**Computed maximum zone-centre phonon frequencies without LO shift of selected crystals that contain mercury**

Calculations were carried out with SIESTA 5.4.2 at the LDA level for 7 crystals that contain mercury. The maximum zone-centre phonon frequencies without LO shift obtained are listed below. The mean atomic mass is not a result of the calculations but follows directly from the chemical formula.

```
crystal          max. phonon at Γ, no LO shift (cm⁻¹)  mean atomic mass (u)
MnHgTeSe (P3m1)                                 207.8                   116
Hg2SeS (R3m)                                    272.0                   128
CdHgSeS (P3m1)                                  272.9                   106
CdHgTeS (P3m1)                                  274.0                   118
ZnHg3Se2S2 (Cm)                                 296.5                   111
ZnHg4S5 (I-4m2)                                 306.9                   103
MgHgS2 (P3m1)                                   339.6                    72
```

The extremes of the maximum zone-centre phonon frequency without LO shift are given by MgHgS2 with 339.6 cm⁻¹ at the upper end and by MnHgTeSe with 207.8 cm⁻¹ at the lower end. The mean atomic mass and the maximum zone-centre phonon frequency without LO shift are found to change in opposite directions in most cases. A departure from this tendency is seen for Hg2SeS and MnHgTeSe. Although the mean atomic mass of Hg2SeS (128 u) is higher than that of MnHgTeSe (116 u), its maximum zone-centre phonon frequency without LO shift is higher, at 272.0 cm⁻¹ against 207.8 cm⁻¹.